### Crystals of space group Pm: formation energy, volume per atom and density

For 12 crystals of space group Pm, the table gives formation energy, volume per atom and density as calculated with rev-vdW-DF2 in VASP 6.6.1. The column of mean atomic mass follows from the formula alone.

| crystal | formation energy (eV/atom) | volume per atom (Å³) | density (g/cm³) | mean atomic mass (u) |
|---|---|---|---|---|
| Sn4Te3Se5 | −0.200 | 30.452 | 5.7 | 104.4 |
| Sc3Ge2BiTe8 | −0.693 | 29.976 | 6.0 | 107.9 |
| W2Sn2Te7Se | −0.018 | 28.858 | 7.6 | 131.4 |
| SiGeSn2 | 0.097 | 28.654 | 4.9 | 84.5 |
| Hf2W2Te6SeS | −0.466 | 26.100 | 8.5 | 133.4 |
| Ti2Te5Se | −0.573 | 25.723 | 6.6 | 101.6 |
| WTeSe | −0.279 | 23.074 | 9.4 | 130.1 |
| W3MoTe3S5 | −0.631 | 21.125 | 7.8 | 99.2 |
| W4TeSe4S3 | −0.633 | 20.364 | 8.7 | 106.3 |
| ReMo3Te2SeS5 | −0.621 | 19.870 | 6.7 | 80.7 |
| HfTi3Si4 | −0.766 | 15.366 | 5.9 | 54.3 |
| Cr2ReMoO12 | −1.725 | 11.938 | 5.0 | 36.1 |

The volume per atom is largest for Sn4Te3Se5 (30.452 Å³) and smallest for Cr2ReMoO12 (11.938 Å³). The formation energy and the volume per atom tend to rise together: a crystal whose formation energy is higher usually has a larger volume per atom. WTeSe runs against this: its formation energy is higher than that of Sc3Ge2BiTe8 (−0.279 eV/atom against −0.693 eV/atom), yet its volume per atom, 23.074 Å³, is smaller than the 29.976 Å³ of Sc3Ge2BiTe8. Taking the 3 crystals that contain tin as one group, their mean volume per atom is 29.321 Å³, against 21.504 Å³ for the rest.